### A table of crystals that contain hafnium with their band gaps

We start from a table of 10 crystals that contain hafnium. The columns give the band gaps, which were obtained from r2SCAN calculations run in GPAW. Keep in mind that the geometries come from an earlier relaxation with PBE. One column is different: the mean atomic mass is simply taken from the formula of each crystal.

```
crystal             mean atomic mass (u)  band gap (eV)
HfCoSi2Ge2 (R3m)                    73.1            0.0
Zr3Hf (Cu3Au type)                 113.0            0.0
HfTa3Si4 (Pmm2)                    104.2            0.0
ZrHfSn2O6 (P4/mmm)                  60.3            2.1
ZrHfPb2O6 (I4/m)                    78.0            2.6
Hf3GeO8 (Cmmm)                      61.3            2.9
HfSnO4 (P2_1/m)                     60.2            3.3
Ba2HfTiO6 (Amm2)                    59.7            3.3
HfZnO3 (R3c)                        58.4            4.1
KLaHf2O6 (Amm2)                     63.1            4.1
```

The 7 crystals that contain oxygen have a mean band gap of 3.2 eV. For the others, the mean is 0.0 eV. Here the two properties run against each other: where the band gap is larger, the mean atomic mass is usually lower. An exception appears with KLaHf2O6 and ZrHfSn2O6. Although KLaHf2O6 has the larger band gap (4.1 eV against 2.1 eV), its mean atomic mass of 63.1 u is higher than the 60.3 u of ZrHfSn2O6.